### Crystals of space group P3m1 that contain nitrogen: formation energy and density of states near the Fermi level

The following values of the formation energy and density of states near the Fermi level refer to 8 crystals of space group P3m1 that contain nitrogen and were obtained from PBEsol calculations performed with Quantum ESPRESSO. No calculation enters the mean atomic mass, which is determined by the formula of each crystal.

| crystal | formation energy (eV/atom) | mean atomic mass (u) | DOS within 0.2 eV of the Fermi level (states/eV per atom) |
|---|---|---|---|
| In2SbN | 0.28 | 91 | 0.41 |
| AlB3Sb2N2 | 0.23 | 41 | 0.16 |
| RuW3N4 | -0.10 | 89 | 0.63 |
| Al3InAsN3 | -0.60 | 39 | 0.12 |
| TiMoCN | -0.66 | 42 | 0.36 |
| Hf3VC2N2 | -0.77 | 80 | 0.73 |
| ZrTiRuN3 | -1.15 | 47 | 0.38 |
| TaNb4CN4 | -1.16 | 62 | 0.30 |

With 0.73 states/eV per atom, Hf3VC2N2 shows the highest density of states near the Fermi level of the set, while Al3InAsN3, with 0.12 states/eV per atom, shows the lowest. In general, a higher density of states near the Fermi level goes together with a higher mean atomic mass in this set, although the relation is not strict. An exception is Hf3VC2N2 compared with In2SbN: its density of states near the Fermi level is higher, 0.73 states/eV per atom against 0.41 states/eV per atom, yet its mean atomic mass, 80 u, is lower than the 91 u of In2SbN.